## Calculated maximum zone-centre phonon frequency without LO shift and formation energy for crystals that contain bismuth

The table gives calculated values of the maximum zone-centre phonon frequency without LO shift and formation energy for 18 crystals that contain bismuth. The calculations were done in UPET 0.3.1 with PET-OMat-S. Unlike the other columns, the mean atomic mass was not calculated in the runs but simply worked out from the formula.

| crystal | structure | mean atomic mass (u) | max. phonon at Γ, no LO shift (cm⁻¹) | formation energy (eV/atom) |
|---|---|---|---|---|
| Al3Ga3Bi2N4 | Cm | 64 | 688 | -0.30 |
| BeBi3PS4 | P-43m | 88 | 598 | -0.19 |
| Ga3Ge2BiS8 | C222 | 59 | 332 | -0.26 |
| Ga3BiSbP | P3m1 | 95 | 314 | -0.08 |
| Cd2BiAsS6 | P-31m | 70 | 310 | -0.19 |
| Li2BiSbS6 | R-3 | 54 | 299 | -0.27 |
| AlInBiAs | Pmm2 | 106 | 293 | -0.09 |
| GeBiSbS4 | I-4m2 | 76 | 228 | -0.17 |
| GaCu6Bi | Pmm2 | 82 | 225 | 0.07 |
| Ca2ScMnBi4 | P-4m2 | 127 | 209 | -0.42 |
| FeBiI | Pmn2_1 | 131 | 205 | 0.16 |
| Na2ScBiSb | P4/nmm | 84 | 191 | -0.14 |
| Li2NbBiSe6 | P4/m | 79 | 190 | -0.41 |
| LaMnBiAs | I4/mmm | 119 | 187 | -0.62 |
| LaZnAuBi2 | P3m1 | 164 | 147 | -0.43 |
| YBi2 | Cmcm | 169 | 124 | -0.51 |
| CsNaCd8Bi6 | Pmmm | 144 | 114 | -0.06 |
| YPbBi2 | P4/mmm | 179 | 93 | -0.34 |

The highest maximum zone-centre phonon frequency without LO shift is found for Al3Ga3Bi2N4 and the lowest for YPbBi2, with values of 688 cm⁻¹ and 93 cm⁻¹. The mean atomic mass and the maximum zone-centre phonon frequency without LO shift tend to move in opposite directions, so a higher mean atomic mass usually comes with a lower maximum zone-centre phonon frequency without LO shift.

AlInBiAs departs from this tendency: its mean atomic mass is higher than that of Li2NbBiSe6 (106 u against 79 u), yet its maximum zone-centre phonon frequency without LO shift is higher (293 cm⁻¹ against 190 cm⁻¹). The mean maximum zone-centre phonon frequency without LO shift is 390 cm⁻¹ for the 4 crystals that contain gallium and 228 cm⁻¹ for the others.